Volume per atom and density of crystals of space group C2/c

Here you will find calculated values of the volume per atom and density for 16 crystals of space group C2/c. The calculations were done with PBE in VASP 6.6.1. The mean atomic mass in the table is not a result of the calculations. It follows directly from the chemical formula.

| crystal | volume per atom (Å³) | density (g/cm³) | mean atomic mass (u) |
|---|---|---|---|
| Sr | 54.7 | 2.7 | 88 |
| CuO | 11.1 | 5.9 | 40 |
| MnF | 15.6 | 3.9 | 37 |
| LiF | 8.2 | 2.6 | 13 |
| SbO2 | 13.4 | 6.3 | 51 |
| Br | 40.5 | 3.3 | 80 |
| InSbO2 | 19.4 | 5.7 | 67 |
| W | 17.4 | 17.6 | 184 |
| S | 33.8 | 1.6 | 32 |
| Ta | 18.7 | 16.1 | 181 |
| ZnSiP2 | 17.3 | 3.7 | 39 |
| Rb | 92.8 | 1.5 | 85 |
| MgSnO2 | 16.4 | 4.4 | 44 |
| Re | 16.0 | 19.4 | 186 |
| Pd | 16.0 | 11.0 | 106 |
| Ho2O | 19.5 | 9.8 | 115 |

In most cases, a crystal whose mean atomic mass is higher also has a density that is higher, although there are exceptions. Sr and CuO go against this tendency. The mean atomic mass of Sr (88 u) is higher than that of CuO (40 u), yet its density (2.7 g/cm³) is lower than the density of CuO (5.9 g/cm³). Sr is less dense than CuO even though its atoms are heavier. The reason is that they take up more room, with a volume per atom of 54.7 Å³ against 11.1 Å³. The highest density in the table belongs to Re, at 19.4 g/cm³. The lowest belongs to Rb, at 1.5 g/cm³.